**A table of calculated mean nearest-neighbour distance, minimum direct gap and density for crystals of space group Imm2 that contain germanium**

For 10 crystals of space group Imm2 that contain germanium, the mean nearest-neighbour distance, minimum direct gap and density were computed at the PBE level with VASP. The values are given in the table.

```
crystal,mean nearest-neighbour distance (Å),minimum direct gap (eV),density (g/cm³)
Hf2SiGeO8,1.877,2.264,7.47
Zr3Ge3N8,1.983,1.094,5.72
Ge5Se2S3,2.537,0.808,4.73
ZrTi2GeO8,1.949,1.482,4.84
Sr6SiGeO2,2.687,0.211,4.17
Ge3Sn3N8,2.018,0.242,6.79
Hf3Ge3N8,1.982,1.014,8.39
SiGe5,2.447,0.153,4.67
Ge3SnSe2S2,2.564,0.473,4.82
Si2Ge3Sn,2.480,0.249,4.45
```

The minimum direct gap tended to fall as the mean nearest-neighbour distance rose. Against this tendency, the mean nearest-neighbour distance of Ge5Se2S3 (2.537 Å) exceeded that of Ge3Sn3N8 (2.018 Å), while the minimum direct gap of Ge5Se2S3, at 0.808 eV, was larger than that of Ge3Sn3N8, at 0.242 eV. Of the crystals listed, Hf2SiGeO8 had the largest minimum direct gap (2.264 eV) and SiGe5 the smallest (0.153 eV). The densities reported here were probably slightly too low, since PBE usually yields volumes slightly larger than measured. Whether every crystal considered here can be synthesised was not addressed by these calculations, and some of them are known only in theory.